**Calculated values: elastic constant C13 and Debye temperature of crystals of space group P3m1**

For 7 crystals of space group P3m1, the table gives the elastic constant C13 and Debye temperature as calculated with PBE in VASP 6.6.1.

```
crystal      C13 (GPa)  elastic Debye temperature (K)
Mg3Zn2CdS6          38                          313.3
Mg3Zn2CdSe6         31                          234.7
MgZnO2              88                          476.0
ZrHfCN              95                          544.7
Al3AsN2             91                          497.8
CdHg2Se3            29                          153.8
Mg3Zn2CdTe6         23                          186.8
```

In general, the Debye temperature is higher for crystals whose elastic constant C13 is higher. One exception is CdHg2Se3, whose elastic constant C13 (29 GPa) is higher than that of Mg3Zn2CdTe6 (23 GPa) while its Debye temperature (153.8 K) is lower than that of Mg3Zn2CdTe6 (186.8 K). Going down the group in Mg3Zn2CdS6 313.3 K, Mg3Zn2CdSe6 234.7 K, Mg3Zn2CdTe6 186.8 K, with only one element replaced, the Debye temperature decreases throughout. The Debye temperature is highest for ZrHfCN (544.7 K) and lowest for CdHg2Se3 (153.8 K). The mean Debye temperature is 222.2 K for the 4 crystals that contain cadmium and 506.2 K for the others.